## Point defects in crystals that contain nitrogen: calculated distance to the site's neighbours and density of states near the Fermi level

The table contains 11 point defects in crystals that contain nitrogen. For each crystal it shows the distance to the site's neighbours and density of states near the Fermi level, calculated with PBEsol in Quantum ESPRESSO 7.5.

```
crystal    crystal structure                      defect  mean distance to neighbours (Å)  DOS within 0.4 eV of the Fermi level (states/eV per atom)
B4AsN3                  P3m1                     16.7% C                            1.589                                                       0.10
ZrHfN2                 P-3m1                    16.7% Ta                            2.208                                                       0.33
TiN                rock salt  Se-doped, cell of 32 atoms                            2.361                                                       0.41
Ti4CN3                  Cmmm                     8.33% F                            2.277                                                       0.38
YIn3N4                 Pm-3m                       25% C                            2.369                                                       0.39
Al2Ga2PN3               P3m1   S-doped, cell of 32 atoms                            2.304                                                       0.11
Ti4C3N                 Pm-3m  Bi-doped, cell of 32 atoms                            2.293                                                       0.27
TiTa3W2N6               P3m1                     5.56% P                            2.360                                                       0.36
B7PN6                  I-4m2                    14.3% Ge                            2.052                                                       0.23
Zr2CN                     Pm                    12.5% Cl                            2.490                                                       0.34
Hf5CN4                  R-3m                       25% O                            2.317                                                       0.31
```

Se-doped TiN has the highest density of states near the Fermi level, 0.41 states/eV per atom. B4AsN3 with 16.7% C has the lowest, 0.10 states/eV per atom. Crystals with a higher density of states near the Fermi level mostly have a larger distance to the site's neighbours as well. This is a tendency, not a strict rule.

The tendency does not hold for ZrHfN2 with 16.7% Ta and S-doped Al2Ga2PN3. For ZrHfN2 with 16.7% Ta, the density of states near the Fermi level is 0.33 states/eV per atom and the distance to the site's neighbours is 2.208 Å. For S-doped Al2Ga2PN3, they are 0.11 states/eV per atom and 2.304 Å. So ZrHfN2 with 16.7% Ta has the higher density of states near the Fermi level but the smaller distance to the site's neighbours. Likewise, Ti4CN3 with 8.33% F does not follow the tendency when set against Hf5CN4 with 25% O. With 0.38 states/eV per atom, Ti4CN3 with 8.33% F has the higher density of states near the Fermi level, while Hf5CN4 with 25% O has 0.31 states/eV per atom. The distance to the site's neighbours of Ti4CN3 with 8.33% F, however, is smaller: 2.277 Å, where Hf5CN4 with 25% O has 2.317 Å. For the 4 crystals that contain titanium, the mean density of states near the Fermi level is 0.35 states/eV per atom, compared with 0.26 states/eV per atom for the others.